We ran SevenNet-l3i5 in SevenNet 0.13.0 on 8 films with (11-20) faces that contain oxygen. What came out is the surface energy and mean nearest-neighbour distance you see in the table.

```
crystal,crystal structure,film,surface energy (J/m²),mean nearest-neighbour distance (Å)
Al2CO(11-20),R3m,9.7 Å,1.30,1.883
HfTaO4(11-20),R-3m,7.1 Å,1.04,2.014
AlCuO2(11-20),P6_3/mmc,7.1 Å,1.27,1.844
YScO3(11-20),R3c,5.5 Å,1.15,2.083
Mg3SeO2(11-20),P-3m1,5.0 Å,0.71,2.188
Ga2CO(11-20),R3m,8.2 Å,1.16,1.940
KCaCO3F(11-20),P-6m2,12.9 Å,0.43,1.785
LaLuY2O6(11-20),P3m1,5.5 Å,1.18,2.183
```

In this set of crystals, the surface energy and the mean nearest-neighbour distance don't show a clear connection.